Calculated mean nearest-neighbour distance, effective hole mass and static permittivity of crystals that contain germanium

Below are 12 crystals that contain germanium. The mean nearest-neighbour distance, effective hole mass and static permittivity shown for them are r2SCAN results from the unnamed code.

| crystal | mean nearest-neighbour distance (Å) | hole mass (mₑ) | static relative permittivity |
|---|---|---|---|
| Th2SiGeO8 (I-4m2) | 1.8088 | 1.4 | 13.3 |
| Mg2SiGeN4 (P2_1) | 1.8490 | 1.6 | 8.5 |
| Zn4SiGe3N8 (P1) | 1.8535 | 1.2 | 9.5 |
| GeO2 (Pbcn) | 1.8663 | 1.0 | 13.0 |
| Cd2SiGeN4 (I-4) | 1.8939 | 1.1 | 11.2 |
| Ba2SiGeN4 (I-4) | 2.0296 | 1.0 | 19.4 |
| GeSn3S8 (C2) | 2.3305 | 0.7 | 8.4 |
| Mg2SiGeP4 (I-4) | 2.3348 | 0.4 | 10.4 |
| ZnGeP2 (I-42d) | 2.3404 | 0.2 | 12.2 |
| GeSe2 (I-42d) | 2.3716 | 0.5 | 9.3 |
| MgCdGe2P4 (I-4) | 2.3884 | 0.3 | 11.8 |
| Mg2GeSnAsP3 (P1) | 2.4228 | 0.3 | 11.1 |

Sorting by static permittivity does not sort the mean nearest-neighbour distance. The two look unrelated in this set of crystals. Take Cd2SiGeN4 and Mg2GeSnAsP3. The static permittivity barely differs, 11.2 versus 11.1. The mean nearest-neighbour distance does differ, 1.8939 Å versus 2.4228 Å. In the table, Ba2SiGeN4 has the highest static permittivity. That value is 19.4. At the other end sits GeSn3S8, with 8.4.